**Films with (010) faces: ionisation energy, minimum direct gap and electron affinity**

The table lists the ionisation energy, minimum direct gap and electron affinity of 15 films with (010) faces. All values were calculated with LAK in VASP 6.6.1. Relaxation of the structures was done earlier, using r2SCAN.

| crystal | crystal structure | film | ionisation energy (eV) | minimum direct gap (eV) | electron affinity (eV) |
|---|---|---|---|---|---|
| OsP2(010) | Pnnm | 8.8 Å | 5.5 | 0.898 | 5.1 |
| AlAgO2(010) | Pna2_1 | 3.4 Å | 6.3 | 1.936 | 4.4 |
| SiO2(010) | Cc | 13.1 Å | 6.7 | 2.273 | 4.4 |
| Ta2O5(010) | Cmmm | 19.7 Å | 5.9 | 2.481 | 4.3 |
| Cd4PbS5(010) | C2/m | 7.8 Å | 5.3 | 1.596 | 4.0 |
| Cd3Te2Se(010) | Imm2 | 13.5 Å | 5.6 | 1.637 | 4.0 |
| BiSI(010) | Pnma | 8.4 Å | 6.3 | 2.548 | 3.8 |
| AlGa2Sb2As(010) | Imm2 | 8.6 Å | 4.8 | 1.199 | 3.8 |
| Al3AsPN(010) | Imm2 | 7.4 Å | 5.0 | 1.232 | 3.7 |
| BeCd4Te3Se2(010) | Cm | 6.5 Å | 5.7 | 2.094 | 3.6 |
| MgCd2Te2Se(010) | Cm | 9.0 Å | 5.9 | 2.357 | 3.6 |
| PbSO3(010) | P2_1/m | 8.1 Å | 6.3 | 2.924 | 3.4 |
| CaCl2(010) | Pnnm | 19.2 Å | 8.2 | 6.006 | 2.3 |
| HfO2(010) | P2_1/c | 7.7 Å | 4.0 | 2.130 | 1.9 |
| PbF2(010) | Pnma | 5.8 Å | 6.3 | 4.847 | 1.5 |

The minimum direct gap ranges from 0.898 eV for OsP2(010) to 6.006 eV for CaCl2(010). As a rule here, the ionisation energy is higher in crystals whose minimum direct gap is larger. Compare HfO2(010) with OsP2(010). With 2.130 eV against 0.898 eV, HfO2(010) has the larger minimum direct gap. Its ionisation energy, however, is lower, at 4.0 eV against 5.5 eV. The tendency also fails for Ta2O5(010) and AlAgO2(010). With 2.481 eV against 1.936 eV, Ta2O5(010) has the larger minimum direct gap, but its ionisation energy is lower: 5.9 eV compared with 6.3 eV for AlAgO2(010). The minimum direct gap alone does not settle the ionisation energy. BeCd4Te3Se2(010) and HfO2(010) are close in minimum direct gap (2.094 eV, 2.130 eV) yet differ clearly in ionisation energy (5.7 eV, 4.0 eV). The 3 crystals that contain aluminium have a mean minimum direct gap of 1.456 eV. For the others, the mean is 2.649 eV.